Below are 10 crystals that contain antimony with their minimum optical phonon frequency and volume per atom. Each value was calculated in the unnamed code with PBE.

```
crystal      structure  min. optical phonon at Γ (cm⁻¹)  volume per atom (Å³)
AlIn4Sb3P2         R3m                             27.0                31.061
Ga3SbAs2          P3m1                             44.8                25.801
SbPO5               Cc                             47.5                17.509
AuSbO2            P4mm                             52.5                15.494
GaSbAs2          P-4m2                             39.3                28.960
BaSrCd4Sb4        P2/m                             40.4                32.394
Al2In2Sb3As        R3m                             30.4                31.498
AlIn2Sb3          P3m1                             23.4                34.315
In2SbP             R3m                             40.6                31.306
PbSb2O6          P-31m                             68.2                15.284
```

As a rule of thumb, a higher minimum optical phonon frequency comes with a smaller volume per atom in this table. Some crystals do not follow it. BaSrCd4Sb4 is an exception. Its minimum optical phonon frequency is higher than that of AlIn4Sb3P2 (40.4 cm⁻¹ against 27.0 cm⁻¹). Yet its volume per atom is larger: 32.394 Å³ against 31.061 Å³.